# Crystals that contain potassium: computed longitudinal speed of sound, Young's modulus and band gap

Using VASP with r2SCAN, the longitudinal speed of sound, Young's modulus and band gap were calculated for 8 crystals that contain potassium, and the table below gives the values.

\begin{tabular}{lrrr}
\hline
crystal & longitudinal speed of sound (km/s) & Young's modulus (GPa) & band gap (eV) \\
\hline
K2NiCl4 (P4/mmm) & 3.55 & 24.57 & 0.9 \\
KHgSb (P6\_3/mmc) & 2.78 & 38.14 & 0.0 \\
KF (rock salt) & 4.87 & 47.24 & 6.9 \\
K4NiPdAs4 (C2/m) & 3.31 & 33.43 & 0.6 \\
KLaSn2O6 (P4/mmm) & 6.84 & 240.27 & 2.3 \\
K8SeS3 (Pm-3m) & 4.09 & 24.59 & 2.7 \\
KSnP (P6\_3mc) & 4.13 & 52.02 & 1.2 \\
K5SrCaP3 (I-4m2) & 4.49 & 35.96 & 0.9 \\
\hline
\end{tabular}

On the whole, a higher longitudinal speed of sound goes with a larger band gap in this table. Compared with K8SeS3, K5SrCaP3 has the higher longitudinal speed of sound (4.49 km/s against 4.09 km/s). Even so, its band gap is smaller: 0.9 eV against 2.7 eV. KF has the largest band gap in the table, 6.9 eV, and KHgSb the smallest band gap, 0.0 eV.